For 11 films with (110) faces, the work function and surface energy were calculated with PBE using GPAW, and the results are collected in the table below.

| crystal | crystal structure | film | work function (eV) | surface energy (J/m²) |
|---|---|---|---|---|
| Cd2CuAuPb2(110) | F222 | 7.1 Å | 4.0 | 0.473 |
| V2BC(110) | P4/mmm | 4.2 Å | 4.5 | 1.704 |
| Nb(110) | bcc | 7.0 Å | 4.6 | 2.128 |
| TaNbC2(110) | P4/mmm | 6.7 Å | 3.5 | 1.505 |
| MgAu(110) | CsCl type | 4.7 Å | 3.9 | 0.806 |
| Al3NiRu(110) | I4mm | 8.7 Å | 4.6 | 1.533 |
| Ta(110) | bcc | 7.0 Å | 4.8 | 2.377 |
| CdAuSb(110) | half-Heusler | 4.7 Å | 4.2 | 0.450 |
| VCoSi(110) | half-Heusler | 9.6 Å | 4.4 | 2.682 |
| VNi2(110) | Immm | 10.3 Å | 4.9 | 2.236 |
| CsRb(110) | CsCl type | 16.3 Å | 2.1 | 0.072 |

VCoSi(110) tops the table for surface energy with 2.682 J/m², while CsRb(110) comes last with 0.072 J/m². On the whole, the work function tends to rise with the surface energy. For TaNbC2(110) and CdAuSb(110) the pattern is reversed: TaNbC2(110) has the higher surface energy (1.505 J/m² vs 0.450 J/m²) but the smaller work function (3.5 eV vs 4.2 eV).